# Table of crystals that contain antimony: effective electron mass and minimum direct gap

With PBE in FLEUR, the effective electron mass and minimum direct gap were calculated for 13 crystals that contain antimony. The results are listed in the table. The mean atomic mass is fixed by the formula. It is not obtained from the calculations.

| crystal | structure | electron mass (mₑ) | mean atomic mass (u) | minimum direct gap (eV) |
|---|---|---|---|---|
| TaFeSb | half-Heusler | 0.35 | 119.52 | 1.5 |
| BaIn2SbP | P6_3mc | 0.32 | 103.94 | 0.4 |
| Zr4Co4Sb3As | P-43m | 1.86 | 86.74 | 1.3 |
| BaSrMg4Sb4 | P-3m1 | 0.35 | 80.92 | 1.4 |
| AlSb | wurtzite | 0.15 | 74.37 | 0.9 |
| CaMg2Sb2 | P-3m1 | 0.30 | 66.44 | 1.4 |
| Al2SbAs | R3m | 0.08 | 62.66 | 0.4 |
| Al3SbAs2 | Imm2 | 0.34 | 58.76 | 1.2 |
| AlBSbAs | R3m | 0.34 | 58.62 | 1.1 |
| Al4SbAs3 | Pmm2 | 0.16 | 56.81 | 0.9 |
| SbF3 | Fm-3m | 0.53 | 44.69 | 3.5 |
| LiSbO2 | R-3m | 0.39 | 40.17 | 1.2 |
| K2NbSbO6 | Fm-3m | 0.34 | 38.89 | 2.1 |

- A tendency is seen between effective electron mass and minimum direct gap. Where the effective electron mass is larger, the minimum direct gap is mostly larger too.
- One exception is Zr4Co4Sb3As compared with K2NbSbO6: Zr4Co4Sb3As has the larger effective electron mass of the two (1.86 mₑ against 0.34 mₑ), yet its minimum direct gap is smaller (1.3 eV against 2.1 eV).
- Al3SbAs2 and CaMg2Sb2 also go against the tendency. Al3SbAs2 has the larger effective electron mass (0.34 mₑ against 0.30 mₑ). Yet its minimum direct gap is smaller than that of CaMg2Sb2: 1.2 eV against 1.4 eV.
- The effective electron mass ranges from 0.08 mₑ for Al2SbAs to 1.86 mₑ for Zr4Co4Sb3As.